Calculated maximum shift of a host atom and gap between filled and empty levels of point defects in crystals that contain silicon

For 11 point defects in crystals that contain silicon, the maximum shift of a host atom and gap between filled and empty levels were calculated with PBEsol, using VASP. The table collects the results.

| crystal | crystal structure | defect | max. shift of a host atom (Å) | gap between filled and empty levels (eV) |
|---|---|---|---|---|
| MgZnSi2O6 | R3 | Zn-on-Mg antisite, cell of 40 atoms | 0.024 | 4.41 |
| Al2SiO5 | Pnnm | O vacancy (site 2 of 4), cell of 31 atoms | 0.321 | 3.85 |
| Zn2SiGeN4 | Pc | Si-on-Ge antisite, cell of 32 atoms | 0.100 | 2.78 |
| Si4SnC5 | P3m1 | C-on-Si antisite (site 2 of 4), cell of 40 atoms | 0.228 | 0.23 |
| Si3Ge3N8 | P-6 | Ge interstitial, cell of 29 atoms | 0.079 | 0.16 |
| SiC | R3m | C vacancy (site 4 of 5), cell of 39 atoms | 0.075 | 0.07 |
| La2Ti2SiO9 | C2/m | Si interstitial, cell of 29 atoms | 0.843 | 0.00 |
| Si5Ge | C2/m | H interstitial, cell of 25 atoms | 0.406 | 0.00 |
| SrSi2 | P4_132 | Si vacancy, cell of 23 atoms | 0.382 | 0.00 |
| Co4Si3Ge | R3 | Co vacancy (next to 6 Co, 1 Ge and 6 Si), cell of 31 atoms | 0.114 | 0.00 |
| Si3H | – | Si vacancy (site 2 of 3), sheet, cell of 31 atoms | 1.124 | 0.00 |

As a rule, though not without exceptions, a larger gap between filled and empty levels goes with a smaller maximum shift of a host atom in this table. The O vacancy in Al2SiO5 and the C vacancy in SiC go against the tendency. With 3.85 eV against 0.07 eV, the gap between filled and empty levels of the O vacancy in Al2SiO5 is larger, while its maximum shift of a host atom, 0.321 Å, is larger than that of the C vacancy in SiC, 0.075 Å. The 3 crystals that contain oxygen have a mean gap between filled and empty levels of 2.75 eV, the others one of 0.40 eV.